This table gathers calculated maximum gap near the Fermi level and maximum shift of a host atom for 13 gallium interstitials. The calculations were done in VASP with PBE.

```
crystal,crystal structure,defect,max. gap near the Fermi level (eV),max. shift of a host atom (Å)
GaAlN2,P3m1,"Ga interstitial, cell of 49 atoms",1.2,1.88
GaAgO2,P6_3/mmc,"Ga interstitial, cell of 33 atoms",0.7,1.41
AlGa2N3,P3m1,"Ga interstitial, cell of 37 atoms",1.0,1.26
AlGa4InN6,P3m1,"Ga interstitial, cell of 37 atoms",0.8,1.22
Sc2GaInO6,P-3m1,"Ga interstitial, cell of 31 atoms",2.0,1.13
ScAlGa2N4,P-42m,"Ga interstitial, cell of 33 atoms",0.8,1.13
AlGaIn2N4,Pm,"Ga interstitial, cell of 33 atoms",0.8,1.00
GaInO3,R32,"Ga interstitial, cell of 41 atoms",0.9,0.48
AlGaF6,R-3,"Ga interstitial, cell of 33 atoms",3.1,0.21
Ga4As3P,P-43m,"Ga interstitial, cell of 33 atoms",0.4,0.19
GaAlP2,P-4m2,"Ga interstitial, cell of 33 atoms",0.5,0.11
GaP,zinc blende,"Ga interstitial, cell of 33 atoms",0.8,0.11
Al4GaSb5,Cm,"Ga interstitial, cell of 31 atoms",0.9,0.09
```

The Ga interstitial in AlGaF6 has the largest maximum gap near the Fermi level here, 3.1 eV, while the Ga interstitial in Ga4As3P has the smallest maximum gap near the Fermi level, 0.4 eV. The maximum gap near the Fermi level does not follow the maximum shift of a host atom in any obvious direction for this set.